### Computed band gaps of crystals of space group Imm2 that contain selenium

Here we list band gaps for 12 crystals of space group Imm2 that contain selenium. The calculations used SCAN and were run in VASP. Before these calculations, all structures had been relaxed with PBEsol. Mean atomic mass comes from the chemical formula, not from the calculations.

```
crystal      band gap (eV)  mean atomic mass (u)
Zn3Hg2SeS4            0.84                    80
ZnCd2Hg2Se5           0.23                   109
SbAsTe2Se             0.00                   106
GeSb2Te2Se2           0.00                   104
Cd2HgSeS2             0.57                    95
Mg3Se2S               3.40                    44
InSbTe2Se             0.00                   114
Zn3Se2S               2.04                    64
Zn2HgSeS2             0.95                    79
ZnCd2SeS2             1.56                    72
CdSn2TeSe2            0.00                   106
Cu2GeSe3              0.00                    73
```

Sorting by mean atomic mass roughly reverses the order by band gap. Crystals with a higher mean atomic mass mostly have a smaller band gap. ZnCd2Hg2Se5 is an exception. Its mean atomic mass is higher than that of GeSb2Te2Se2 (109 u against 104 u). Yet its band gap is larger: 0.23 eV against 0.00 eV. Cd2HgSeS2 and Cu2GeSe3 also break the trend. Mean atomic mass: 95 u for Cd2HgSeS2, 73 u for Cu2GeSe3. Band gap: 0.57 eV for Cd2HgSeS2, 0.00 eV for Cu2GeSe3. So Cd2HgSeS2 has the higher mean atomic mass but the larger band gap. Of the crystals listed, 6 contain sulfur. On average their band gap is 1.56 eV. The other crystals average 0.04 eV. Compare ZnCd2SeS2 (mean atomic mass 72 u, band gap 1.56 eV) with Cu2GeSe3 (mean atomic mass 73 u, band gap 0.00 eV). The mean atomic mass is close, the band gap is clearly different.